Calculations with MACE-MPA-0, carried out in MACE, give the density, volume per atom and formation energy of the 14 crystals that contain tellurium listed below.

| crystal | structure | density (g/cm³) | volume per atom (Å³) | formation energy (eV/atom) |
|---|---|---|---|---|
| Ba2ZrTe4 | I4/mmm | 5.3 | 39.0 | -1.3605 |
| Mg3HgTe4 | R3m | 4.6 | 35.2 | -0.7178 |
| GaPbBiTe4 | I-4m2 | 6.8 | 35.0 | -0.1382 |
| Mg2CdHgTe3S | Pmm2 | 4.9 | 33.1 | -0.6589 |
| Pb2TeSe | P2/m | 7.9 | 32.8 | -0.4921 |
| Pb3TeSe2 | Immm | 7.8 | 32.0 | -0.5141 |
| CuBiTe2 | Pnma | 7.2 | 30.6 | -0.1560 |
| Ba2Ti2Te3Se3 | P-6m2 | 5.5 | 29.9 | -1.2909 |
| Sn3TeSeS | P3m1 | 5.8 | 28.4 | -0.3745 |
| Zn3BeTe4 | Cm | 5.3 | 28.0 | -0.4583 |
| GaAgTeSe | P4mm | 7.0 | 22.8 | 0.0604 |
| Ca6TeCN2 | P4/mmm | 3.2 | 21.1 | -0.5809 |
| Be4TeS7 | F-43m | 2.7 | 20.2 | -0.4687 |
| ZrTeO | P2_13 | 7.3 | 17.8 | -2.0664 |

At one end of the range lies Ba2ZrTe4, with a volume per atom of 39.0 Å³. At the other lies ZrTeO, with 17.8 Å³. Comparing formation energy with volume per atom across the table reveals no clear pattern. Calculations of this kind do not show whether all of these crystals can be made, and some of them exist only on paper.